Computed change in volume per atom, distance to the site's neighbours and substitution energy of point defects in crystals that contain copper

The following 10 point defects in crystals that contain copper were calculated with PBEsol in the unnamed code. The table gives their change in volume per atom, distance to the site's neighbours and substitution energy.

| crystal | crystal structure | defect | change in volume (%) | mean distance to neighbours (Å) | substitution energy (eV) |
|---|---|---|---|---|---|
| BaScCuSe3 | Cmcm | Br-doped, cell of 36 atoms | 0.70 | 2.77 | 0.6 |
| AlCuPt2 | P4/mmm | Au-doped, cell of 32 atoms | 1.50 | 2.75 | 0.7 |
| GaCuSe2 | I-42d | Hg-doped, cell of 32 atoms | 1.30 | 2.61 | 1.2 |
| AlCu | C2/m | Ni-doped, cell of 30 atoms | -0.54 | 2.55 | -0.9 |
| CuRh2Si | Heusler | Zn-doped, cell of 32 atoms | 0.32 | 2.52 | -0.7 |
| CdCu2GeSe4 | I-42m | Ga-doped, cell of 32 atoms | -0.22 | 2.42 | -0.7 |
| CuInS2 | P-4m2 | P-doped, cell of 32 atoms | 0.03 | 2.35 | 1.2 |
| InCuSe2 | I-42d | Be-doped, cell of 32 atoms | -0.33 | 2.26 | 0.0 |
| Cu2SiS3 | Cc | Fe-doped, cell of 36 atoms | 0.12 | 2.22 | 0.9 |
| ScInCu2O4 | P-3m1 | Zn-doped, −1% biaxial strain in the (0001) plane, cell of 32 atoms | -0.61 | 2.12 | 1.0 |

Of the crystals in the table, Au-doped AlCuPt2 has the largest change in volume per atom, at 1.50 %, and Zn-doped ScInCu2O4 has the smallest change in volume per atom, at -0.61 %. There is a positive tendency: where the distance to the site's neighbours is larger, the change in volume per atom is usually larger. The tendency does not hold for Ni-doped AlCu and Fe-doped Cu2SiS3. Although Ni-doped AlCu has a larger distance to the site's neighbours (2.55 Å against 2.22 Å), its change in volume per atom is smaller (-0.54 % against 0.12 %).